**Computed elastic constant C44, Poisson's ratio and volume per atom across crystals of two elements**

For 9 crystals of two elements we calculated the elastic constant C44, Poisson's ratio and volume per atom with CHGNet 0.3.0 in the chgnet package, and the results are in the table below.

| crystal | C44 (GPa) | Poisson's ratio | volume per atom (Å³) |
|---|---|---|---|
| PtSn2 (fluorite) | 0.87 | 0.482 | 23.069 |
| MgSe (rock salt) | 1.14 | 0.415 | 20.775 |
| SiGe (rock salt) | 14.62 | 0.395 | 17.503 |
| ZnAu (CsCl type) | 9.58 | 0.484 | 16.296 |
| In2O3 (R-3c) | 33.51 | 0.344 | 13.257 |
| VFe (CsCl type) | 29.76 | 0.436 | 12.022 |
| FeSi (P2_13) | 38.75 | 0.361 | 10.940 |
| TaN (WC type) | 76.74 | 0.388 | 10.915 |
| Ga2O3 (R-3) | 45.94 | 0.302 | 10.602 |

ZnAu comes out with the highest Poisson's ratio, at 0.484, while Ga2O3 has the lowest Poisson's ratio, at 0.302. There is a rough trend that the elastic constant C44 is lower where the Poisson's ratio is higher. The trend breaks for TaN and In2O3. TaN has a Poisson's ratio of 0.388 and In2O3 one of 0.344, yet the elastic constant C44 is 76.74 GPa for TaN and 33.51 GPa for In2O3, so higher for TaN. The Poisson's ratio hardly differs between SiGe (0.395) and TaN (0.388). The elastic constant C44 does, though: 14.62 GPa for SiGe, 76.74 GPa for TaN.